Using Quantum ESPRESSO and PBEsol, we determined the band gap and effective electron mass of 11 crystals of four elements. The table summarizes these results.

| crystal | band gap (eV) | electron mass (mₑ) |
|---|---|---|
| Sr3HfTi2O9 (P4/mmm) | 1.81 | 0.612 |
| KHf2AlO6 (Amm2) | 3.09 | 0.573 |
| Na2CdSiO4 (C222_1) | 2.44 | 0.429 |
| Cs2TiAg2Te4 (P4_2/mcm) | 0.88 | 0.869 |
| LiZr2SbO6 (C2/m) | 2.35 | 0.796 |
| Mg2Zn2CdS5 (R3m) | 1.69 | 0.194 |
| K3NaBr2O (I4mm) | 1.06 | 0.378 |
| Li8SnPbO8 (Amm2) | 1.87 | 0.538 |
| Mg2Zn3CdO6 (R3) | 1.21 | 0.205 |
| ZrHfGeO6 (P3m1) | 2.17 | 1.107 |
| Zn2SiGeN4 (P2_1) | 2.68 | 0.263 |

No clear relation between the effective electron mass and the band gap was found in this table. For the 3 crystals that contain zinc, the mean effective electron mass came to 0.221 mₑ. For the remaining crystals it came to 0.663 mₑ. Of the crystals listed, ZrHfGeO6 had the largest effective electron mass (1.107 mₑ) and Mg2Zn2CdS5 the smallest (0.194 mₑ).